Crystals of space group I4/mmm compared by Fermi velocity and density of states near the Fermi level

For 18 crystals of space group I4/mmm, the table gives Fermi velocity and density of states near the Fermi level as calculated with PBE in SIESTA 5.4.2. The crystal structures were relaxed beforehand with another method, PBEsol. The mean atomic mass needs no calculation of the crystal, since the formula fixes it.

```
crystal	mean Fermi velocity (×10⁵ m/s)	DOS within 0.2 eV of the Fermi level (states/eV per atom)	mean atomic mass (u)
MgAg3	13.377	0.28	86.98
Al2Cu	11.494	0.36	39.17
TaAs2	9.105	0.44	110.26
TaMo2	7.951	0.42	124.28
PtBi2	7.910	0.42	204.35
ScAu2	5.812	0.35	146.30
TiGa3	5.566	0.36	64.26
VSi2	5.102	0.40	35.70
TiAl3	4.679	0.43	32.20
Zr2Cd	3.628	0.78	98.29
Zr2Zn	3.349	1.08	82.61
Al3Mo	3.124	0.76	44.22
TiAg3	3.058	0.74	92.87
Mn3Sn	2.726	0.57	70.88
Ni2Pd	2.612	1.60	74.60
Fe2Co	2.608	1.51	56.87
Cu3Ir	2.388	0.78	95.71
TaIn2Ni	1.966	1.37	117.32
```

At the top of the range, Ni2Pd reaches a density of states near the Fermi level of 1.60 states/eV per atom. At the bottom stands MgAg3 with 0.28 states/eV per atom. On the whole, the crystals with a higher Fermi velocity are those with a lower density of states near the Fermi level, with some exceptions. TaAs2 runs against this: its Fermi velocity is higher than that of TiGa3 (9.105 ×10⁵ m/s against 5.566 ×10⁵ m/s), yet its density of states near the Fermi level, 0.44 states/eV per atom, is higher than the 0.36 states/eV per atom of TiGa3.